Here you find 12 point defects in crystals that contain hafnium with their maximum shift of a host atom and outward shift of the neighbours, all calculated with PET-OMat-S+D3(BJ) using UPET.

```
crystal,crystal structure,defect,max. shift of a host atom (Å),mean outward shift of neighbours (Å)
HfS2,–,"S-on-Hf antisite, sheet, cell of 36 atoms",0.189,-0.1
HfSiGe2Sn4O16,Fmmm,"Sn vacancy (site 2 of 2), cell of 23 atoms",0.061,0.0
SrHfCu10,P6/mmm,"Cu vacancy (site 3 of 3), cell of 35 atoms",0.259,0.0
ZrHfSeS3,Pm,"Se-on-S antisite (site 3 of 3), cell of 24 atoms",0.034,0.0
ZrHfSe4,P-3m1,"Se vacancy (next to 3 Hf), cell of 23 atoms",0.055,0.1
Hf2SnS6,P-3m1,"S vacancy (site 1 of 3), cell of 35 atoms",0.067,0.1
ZrHf2Se5S,P3m1,"S vacancy, cell of 35 atoms",0.078,0.1
Hf2TiVO8,P2/m,"Hf vacancy, cell of 23 atoms",0.246,0.1
HfTi3O8,P2,"Ti vacancy (site 1 of 3), cell of 23 atoms",0.367,0.2
Hf3SeS5,Cm,"S vacancy (site 3 of 5), cell of 26 atoms",0.270,0.3
Hf5Se3S7,P3m1,"Hf vacancy (site 3 of 5), cell of 44 atoms",1.873,0.3
HfNCl,R-3m,"Cl-on-N antisite, +1.6% biaxial strain in the (0001) plane, cell of 24 atoms",0.338,0.3
```

- The largest maximum shift of a host atom in the table belongs to the Hf vacancy in Hf5Se3S7 (1.873 Å), the smallest to the Se-on-S antisite in ZrHfSeS3 (0.034 Å).
- Crystals with a larger maximum shift of a host atom mostly have a larger outward shift of the neighbours as well.
- Among the exceptions I count the S-on-Hf antisite in HfS2 and the Se vacancy in ZrHfSe4. Here the crystal with the larger maximum shift of a host atom, the S-on-Hf antisite in HfS2 (0.189 Å against 0.055 Å), has the smaller outward shift of the neighbours (−0.1 Å against 0.1 Å).